## The minimum direct gap and effective hole mass of crystals of three elements

We look at 6 crystals of three elements in this table. The columns hold the minimum direct gap and effective hole mass. Every value was calculated with GPAW 26.7.0 using revPBE. Keep in mind where the structures come from. They were relaxed earlier with PBEsol.

| crystal | structure | minimum direct gap (eV) | hole mass (mₑ) |
|---|---|---|---|
| SiPbC2 | P3m1 | 0.9 | 0.319 |
| TlBiI4 | Cmmm | 1.0 | 0.423 |
| Al3As2P | Imm2 | 1.6 | 0.284 |
| MgZn2Se3 | P3m1 | 1.7 | 0.370 |
| AlInO3 | R3c | 2.6 | 2.684 |
| LuTaO4 | P-4m2 | 2.7 | 1.449 |

There is a trend here. As the minimum direct gap goes up, the effective hole mass tends to go up too. Expect some exceptions. Not every pair follows the trend. For Al3As2P the minimum direct gap is 1.6 eV and the effective hole mass is 0.284 mₑ. For SiPbC2 they are 0.9 eV and 0.319 mₑ. So Al3As2P has the larger minimum direct gap, but its effective hole mass is smaller.